The table below lists the ionisation energy and band gap of 8 films that contain antimony, all calculated with PBEsol in VASP. The atomic positions and cell shapes were taken from PBE relaxations done beforehand.

| crystal | crystal structure | film | ionisation energy (eV) | band gap (eV) |
|---|---|---|---|---|
| BSb(110) | – | 8 Å, Sb at the surface | 4.8 | 0.175 |
| AlGaSbAs(11-20) | P3m1 | 4.2 Å | 5.4 | 1.599 |
| B2SbAs(11-20) | P3m1 | 3.6 Å | 5.2 | 0.902 |
| GaIn2SbAs2(010) | Imm2 | 13.1 Å | 4.6 | 0.418 |
| InAlSb2(11-20) | P3m1 | 4.5 Å | 5.2 | 1.463 |
| Al4SbAsP2(010) | Cm | 8.1 Å | 5.4 | 1.062 |
| Sb4Te3Se3(110) | C2/m | 7.0 Å | 5.0 | 0.804 |
| In2SbAs(110) | – | 9 Å, As at the surface | 4.8 | 0.558 |

Among the 3 crystals that contain aluminium, the mean ionisation energy is 5.3 eV, compared with 4.9 eV among the others. As a rule, though not without exceptions, the band gap is larger where the ionisation energy is higher. One pair that goes against it is BSb(110) and GaIn2SbAs2(010). Although BSb(110) has the higher ionisation energy, 4.8 eV compared with 4.6 eV, its band gap of 0.175 eV is smaller than the 0.418 eV of GaIn2SbAs2(010).